## Calculated formation energy, net spin moment per atom and volume per atom of crystals of space group P6/mmm

The table lists the formation energy, net spin moment per atom and volume per atom of 16 crystals of space group P6/mmm, calculated with PBE in VASP. The column of mean atomic mass is derived from the formula alone and involves no calculation.

| crystal | formation energy (eV/atom) | net moment per atom (μB) | mean atomic mass (u) | volume per atom (Å³) |
|---|---|---|---|---|
| La2NiGe3 | -0.81 | 0.0 | 92.40 | 22.34 |
| Y3Ni13B2 | -0.43 | 0.1 | 58.41 | 12.77 |
| HfAl2Co3 | -0.36 | 0.1 | 68.21 | 13.67 |
| ScCo6Ge6 | -0.35 | 0.0 | 64.18 | 13.22 |
| PrZn5 | -0.30 | 0.4 | 77.97 | 18.06 |
| ZrMn6Ge6 | -0.30 | 0.9 | 65.89 | 14.22 |
| Y2Fe3Co5B2 | -0.27 | 0.9 | 55.14 | 12.58 |
| LuFe4B | -0.27 | 1.3 | 68.19 | 12.66 |
| LiCo6Ge6 | -0.26 | 0.0 | 61.26 | 13.01 |
| Y3Co13B2 | -0.23 | 0.8 | 58.58 | 12.81 |
| YMn2Ni3 | -0.18 | 1.3 | 62.48 | 14.93 |
| CaCr2Ga9 | -0.12 | 0.0 | 64.30 | 17.38 |
| InCo6Ge6 | -0.09 | 0.0 | 69.55 | 13.64 |
| GdCo5 | -0.07 | 2.3 | 75.32 | 13.87 |
| SrFe2Sn9 | 0.00 | 0.4 | 105.64 | 26.22 |
| CdFe | 0.40 | 0.0 | 84.13 | 18.74 |

The volume per atom is largest for SrFe2Sn9 (26.22 Å³) and smallest for Y2Fe3Co5B2 (12.58 Å³). A higher mean atomic mass is, as a rule, accompanied by a larger volume per atom. Compare LuFe4B and YMn2Ni3: the mean atomic mass is 68.19 u for LuFe4B and 62.48 u for YMn2Ni3, while the volume per atom is 12.66 Å³ and 14.93 Å³. So the crystal with the higher mean atomic mass here has the smaller volume per atom. Of the crystals, 7 contain cobalt. Their mean volume per atom is 13.26 Å³, compared with 17.48 Å³ for the remainder.